PBEsol calculations in VASP give the volume per atom, density and formation energy of the 8 crystals of space group Fd-3m listed here. The formula alone fixes the mean atomic mass, so it is not a result of the calculations.

```
crystal   volume per atom (Å³)  density (g/cm³)  formation energy (eV/atom)  mean atomic mass (u)
MgZnO2                   9.542             5.29                     -2.1056                  30.4
NbVC2                    9.900             7.04                     -0.5439                  42.0
Os2As2O7                11.087             8.75                     -0.9279                  58.4
Os2Sb2O7                11.899             9.34                     -1.1114                  66.9
CsW2S6                  26.975             4.74                     -0.4546                  77.0
Os2Bi2O7                12.560            10.94                     -1.1325                  82.8
NaTl                    26.151             7.22                     -0.1290                 113.7
CsIn                    37.112             5.54                     -0.0151                 123.9
```

As a rule, where the volume per atom is larger, the mean atomic mass is higher too. Compare CsW2S6 with Os2Bi2O7: volume per atom 26.975 Å³ against 12.560 Å³, mean atomic mass 77.0 u against 82.8 u. The volume per atom of CsW2S6 is larger, and still its mean atomic mass is lower.